### Results for crystals that contain germanium: elastic constant C12 and mean nearest-neighbour distance

What follows is a table of 12 crystals that contain germanium together with their elastic constant C12 and mean nearest-neighbour distance, each value calculated with PBE+D3(BJ) in the unnamed plane-wave code.

```
crystal   structure  C12 (GPa)  mean nearest-neighbour distance (Å)
SiGeS4        P-4m2       -5.7                                 2.20
GeSn2Se6      P-31m       30.5                                 2.62
TiGePTe2        R3m       30.6                                 2.65
GeSnSe4       P-3m1       35.5                                 2.66
Ge3As4        P-43m       37.5                                 2.48
GeSe2     CdI2 type       40.5                                 2.57
Ge2Se3S        P3m1       44.8                                 2.53
Ge3Se2S4      P-3m1       47.8                                 2.47
Ge2SeS3        P3m1       48.0                                 2.45
Ge3SeS5        P3m1       48.1                                 2.44
GeSeS         P-3m1       48.5                                 2.49
ScInGeS        P3m1       55.4                                 2.59
```

No clear connection between the elastic constant C12 and the mean nearest-neighbour distance can be seen in these results. Looking at the mean nearest-neighbour distance column, GeSnSe4 stands at the top with 2.66 Å, whereas SiGeS4, at 2.20 Å, has the smallest mean nearest-neighbour distance of the table.